# Computed maximum zone-centre phonon frequency without LO shift and mean nearest-neighbour distance for crystals of the CsCl type

This table lists 14 crystals of the CsCl type with their maximum zone-centre phonon frequency without LO shift and mean nearest-neighbour distance. All values were calculated with r2SCAN in VASP 6.6.1.

| crystal | max. phonon at Γ, no LO shift (cm⁻¹) | mean nearest-neighbour distance (Å) |
|---|---|---|
| AlNi | 310.2 | 2.4791 |
| AlCu | 264.5 | 2.5602 |
| MgCu | 242.1 | 2.6979 |
| AlAg | 191.0 | 2.7654 |
| ScCd | 176.3 | 3.0542 |
| VPt | 163.6 | 2.6990 |
| ScPt | 162.7 | 2.8498 |
| HfOs | 154.2 | 2.8057 |
| YIr | 149.0 | 2.9597 |
| ScAu | 146.2 | 2.9330 |
| ZrPt | 117.9 | 2.8952 |
| YAu | 100.0 | 3.1066 |
| LaHg | 74.2 | 3.3782 |
| CsK | 53.7 | 5.0315 |

As a tendency, mean nearest-neighbour distance drops as maximum zone-centre phonon frequency without LO shift grows. Entries with a higher maximum zone-centre phonon frequency without LO shift generally show a smaller mean nearest-neighbour distance. Not every pair follows this. ScCd has a higher maximum zone-centre phonon frequency without LO shift than HfOs, 176.3 cm⁻¹ against 154.2 cm⁻¹, yet its mean nearest-neighbour distance is larger: 3.0542 Å against 2.8057 Å. At the top end of the mean nearest-neighbour distance range stands CsK with 5.0315 Å. The bottom end is AlNi with 2.4791 Å.